### Results for crystals that contain silicon: density and volume per atom

The table below lists the density and volume per atom of 10 crystals that contain silicon, which I calculated with PBE in CP2K. The mean atomic mass in the table is not a result of the calculations. It follows directly from the formula.

```
crystal     structure  mean atomic mass (u)  density (g/cm³)  volume per atom (Å³)
CoNi2IrSi4     P2_1/m                 60.11              7.8                  12.7
CaAuPdSi2       I-4m2                 79.93              7.2                  18.4
VCo2NiSi2      P2_1/m                 47.28              6.8                  11.6
Pd2Si3Ge         F222                 61.62              6.4                  15.9
CoNiSi2Ge2       P4mm                 53.18              6.2                  14.3
ZrSiGe2O8        P2/m                 32.71              5.3                  10.2
SiGeO4         P2_1/c                 27.45              5.1                   8.9
Si4GePb          P3m1                 65.36              4.5                  24.2
Si6GeC3            Cm                 27.72              3.2                  14.5
SiCO4           P-3m1                 17.35              2.0                  14.1
```

I find the largest volume per atom for Si4GePb, at 24.2 Å³, and the smallest for SiGeO4, at 8.9 Å³. Broadly, I see mean atomic mass and volume per atom rising and falling together here, in the sense that a higher mean atomic mass tends to come with a larger volume per atom. Not every pair fits. For CoNi2IrSi4 and Si6GeC3 the mean atomic mass is 60.11 u and 27.72 u, the volume per atom 12.7 Å³ and 14.5 Å³, so CoNi2IrSi4 has the smaller volume per atom in spite of its higher mean atomic mass. Splitting the table into the 3 crystals that contain oxygen and the rest, I find mean values of volume per atom of 11.1 Å³ and 15.9 Å³.